The distance to the site's neighbours, maximum atomic spin moment and gap between filled and empty levels of phosphorus-doped crystals

With HSE06 in the unnamed code, the distance to the site's neighbours, maximum atomic spin moment and gap between filled and empty levels were calculated for 9 phosphorus-doped crystals, and the table collects the results.

| crystal | crystal structure | defect | mean distance to neighbours (Å) | max. spin moment of an atom (μB) | gap between filled and empty levels (eV) |
|---|---|---|---|---|---|
| SrAl4O7 | C2/c | P-doped, cell of 24 atoms | 2.41 | 0.4 | 1.9 |
| Al2O3 | C2/m | P-doped, cell of 60 atoms | 2.32 | 0.4 | 1.6 |
| NbInO4 | P2/c | P-doped, cell of 24 atoms | 2.40 | 0.5 | 2.0 |
| Ga2Te3 | I4_1md | P-doped, cell of 30 atoms | 2.36 | 0.5 | 0.7 |
| Ca2Ga2O5 | Ima2 | P-doped, cell of 36 atoms | 2.34 | 0.4 | 1.8 |
| MgTi2O5 | Cmcm | P-doped, cell of 48 atoms | 2.43 | 0.5 | 2.1 |
| BiFeO3 | R3c | P-doped, cell of 40 atoms | 2.26 | 4.1 | 3.0 |
| CaTiGeO5 | C2/c | P-doped, cell of 32 atoms | 2.17 | 0.4 | 2.0 |
| Y2O3 | Ia-3 | P-doped, cell of 40 atoms | 2.56 | 0.4 | 1.9 |

In this table, the gap between filled and empty levels and the distance to the site's neighbours show no clear connection. The distance to the site's neighbours ranges from 2.17 Å for P-doped CaTiGeO5 to 2.56 Å for P-doped Y2O3.